# Point defects in crystals that contain copper: calculated density of states near the Fermi level, distance to the site's neighbours, change in volume per atom and maximum atomic spin moment

Calculations with PBEsol in the unnamed code were carried out for 12 point defects in crystals that contain copper, and the resulting density of states near the Fermi level, distance to the site's neighbours, change in volume per atom and maximum atomic spin moment are collected below.

| crystal | crystal structure | defect | DOS within 0.4 eV of the Fermi level (states/eV per atom) | mean distance to neighbours (Å) | change in volume (%) | max. spin moment of an atom (μB) |
|---|---|---|---|---|---|---|
| In2CuO4 | spinel | Co-doped, cell of 28 atoms | 0.5 | 1.9238 | −3.586 | 0.634 |
| CuAsS | Pnma | Fe-doped, cell of 24 atoms | 0.2 | 2.2267 | −0.510 | 2.254 |
| CoCuPt2 | Pmmm | 12.5% Pd | 0.9 | 2.6489 | −0.251 | 1.998 |
| Co7Cu3 | Amm2 | 14.3% Ni | 0.9 | 2.4779 | 0.023 | 1.652 |
| Co3Ni4Cu3 | P3m1 | 11.1% Fe | 0.9 | 2.4541 | 0.166 | 2.588 |
| Al2CuO4 | spinel | N-doped, cell of 28 atoms | 0.5 | 1.9273 | 0.368 | 0.693 |
| Cu3Sn | P6_3/mmc | 5.56% Mn | 0.3 | 2.6949 | 0.575 | 3.271 |
| CoCuAg | P3m1 | 11.1% Mn | 0.8 | 2.6774 | 1.022 | 3.480 |
| Cu | fcc | Cr-doped, cell of 27 atoms | 0.3 | 2.5409 | 1.062 | 3.089 |
| Cr4InCuSe8 | F-43m | Bi-doped, cell of 28 atoms | 0.2 | 2.6806 | 1.097 | 2.918 |
| Co2CuAg | P-6m2 | 6.25% Au | 1.0 | 2.5996 | 1.531 | 1.758 |
| Sr2CoCu2S2O2 | I4/mmm | Zn-doped, cell of 36 atoms | 0.3 | 2.3632 | 1.959 | 1.631 |

A general tendency is seen: as the maximum atomic spin moment becomes larger, the distance to the site's neighbours mostly becomes larger too. One departure from this is found for Fe-doped CuAsS compared with Co7Cu3 with 14.3% Ni. The maximum atomic spin moment is larger for Fe-doped CuAsS (2.254 μB against 1.652 μB), but the distance to the site's neighbours is smaller (2.2267 Å against 2.4779 Å). The 3 crystals that contain oxygen have a mean maximum atomic spin moment of 0.986 μB, the others one of 2.556 μB. The maximum atomic spin moment is largest for CoCuAg with 11.1% Mn, with 3.480 μB, and smallest for Co-doped In2CuO4, with 0.634 μB.